## Calculated density and formation energy for crystals that contain carbon

The table covers 7 crystals that contain carbon. Its columns give the density and formation energy, computed with AM05 in SIESTA 5.4.2. Bear in mind that the mean atomic mass is not a computed value. The formula fixes it.

```
crystal,structure,mean atomic mass (u),density (g/cm³),formation energy (eV/atom)
W4CS,I-4m2,129.9,15.7,0.4501
Ga2Au2C3,R3m,81.3,9.6,1.1462
NbMoSiC,P3m1,57.2,7.4,-0.2806
Zr8SiCN6,C2/m,53.4,6.9,-1.5109
TiInCN,P4/mmm,47.2,6.8,-0.0088
Ge3C,P-4m2,57.5,5.5,0.5702
HfSi6Ge3C4,R3m,43.8,5.0,0.0978
```

The highest density belongs to W4CS, with 15.7 g/cm³. The lowest density belongs to HfSi6Ge3C4, with 5.0 g/cm³. Compare the mean atomic mass with the density. In most cases the crystal whose mean atomic mass is higher also has the higher density. Ge3C and Zr8SiCN6 break the pattern. With 57.5 u against 53.4 u, Ge3C has the higher mean atomic mass. Its density of 5.5 g/cm³ is lower than the 6.9 g/cm³ of Zr8SiCN6. Compare Ge3C with Zr8SiCN6. The first has heavier atoms but the lower density. The whole reason is the room they take up: 17.236 Å³ per atom, against 12.833 Å³. Density is mean atomic mass over volume per atom.